**Crystals that contain bismuth: volume per atom, formation energy and density**

None of the values in this table are measured. The volume per atom, formation energy and density of these 14 crystals that contain bismuth come from rVV10 calculations carried out in the unnamed plane-wave code.

| crystal | volume per atom (Å³) | formation energy (eV/atom) | density (g/cm³) |
|---|---|---|---|
| Ga2GeBi2S7 (P-3m1) | 22.738 | -0.481 | 5.2 |
| BiSbS3 (C2/m) | 26.262 | -0.379 | 5.4 |
| GaGe2BiSe5 (P3m1) | 25.130 | -0.312 | 6.0 |
| BiSbSe2S (P2/m) | 27.991 | -0.369 | 6.2 |
| Ga2GeBi2Se7 (P-3m1) | 25.887 | -0.337 | 6.3 |
| BiSbSe3 (C2/m) | 29.247 | -0.258 | 6.4 |
| BiSbTeSe2 (Cm) | 31.019 | -0.278 | 6.6 |
| InGeBiTe4 (R3m) | 32.573 | -0.188 | 6.6 |
| GaGeBi3Se7 (P3m1) | 27.388 | -0.342 | 6.7 |
| Ge2Bi2Te5 (P-3m1) | 33.093 | -0.149 | 6.7 |
| BiSbTe3 (C2/m) | 35.052 | -0.108 | 6.8 |
| InGeBi3Te7 (P3m1) | 34.072 | -0.202 | 6.9 |
| Bi2TeSe2 (C2/m) | 32.081 | -0.337 | 7.3 |
| Bi8Te9 (R-3m) | 36.226 | -0.202 | 7.6 |

As a rule, the crystals with a higher formation energy also have a larger volume per atom, though the rule is not strict. A counterexample is GaGe2BiSe5, which has a higher formation energy than BiSbSe2S (-0.312 eV/atom against -0.369 eV/atom) and still a volume per atom that is smaller (25.130 Å³ against 27.991 Å³).

Here is a further case. Compare Ge2Bi2Te5, whose formation energy is -0.149 eV/atom, with Bi8Te9, whose formation energy is -0.202 eV/atom. Although Ge2Bi2Te5 has the higher formation energy, its volume per atom of 33.093 Å³ is smaller than the 36.226 Å³ found for Bi8Te9. The highest formation energy in the table belongs to BiSbTe3, at -0.108 eV/atom, and the lowest to Ga2GeBi2S7, at -0.481 eV/atom.

These results do not tell us whether each crystal can be made. Some of them exist only as calculations.